Volume per atom, effective hole mass and band gap of crystals that contain antimony

Listed below are 13 crystals that contain antimony together with their volume per atom, effective hole mass and band gap. All values were obtained from LAK calculations performed in VASP.

| crystal | structure | volume per atom (Å³) | hole mass (mₑ) | band gap (eV) |
|---|---|---|---|---|
| AlGa2InSb4 | Pmm2 | 32.35 | 0.06 | 0.3 |
| In4SbAsP2 | P-42m | 29.97 | 0.08 | 0.3 |
| AlGa6Sb7 | Imm2 | 30.71 | 0.06 | 0.4 |
| In4SbP3 | P-43m | 29.21 | 0.13 | 0.6 |
| CsZnSb | P-6m2 | 38.32 | 0.13 | 0.7 |
| Al3GaSbAs3 | Ima2 | 25.36 | 0.23 | 1.0 |
| Al4Sb3As | P-43m | 28.85 | 0.21 | 1.2 |
| KBeSb | P6_3/mmc | 28.43 | 0.29 | 1.2 |
| Al5Sb3As2 | I-4m2 | 27.75 | 0.23 | 1.4 |
| Al4SbAs3 | P-43m | 25.25 | 0.25 | 1.4 |
| SnPbSb2Cl2O4 | Amm2 | 19.56 | 1.42 | 2.5 |
| SnPbBiSbCl2O4 | Amm2 | 20.02 | 2.84 | 2.7 |
| Na3SbS4 | I-43m | 23.46 | 1.07 | 2.7 |

Across the table, the effective hole mass mostly rises with the band gap, though not in every case. Al5Sb3As2 and KBeSb run against the tendency: with a band gap of 1.4 eV against 1.2 eV, Al5Sb3As2 has the larger band gap, whereas its effective hole mass, 0.23 mₑ against 0.29 mₑ, is smaller.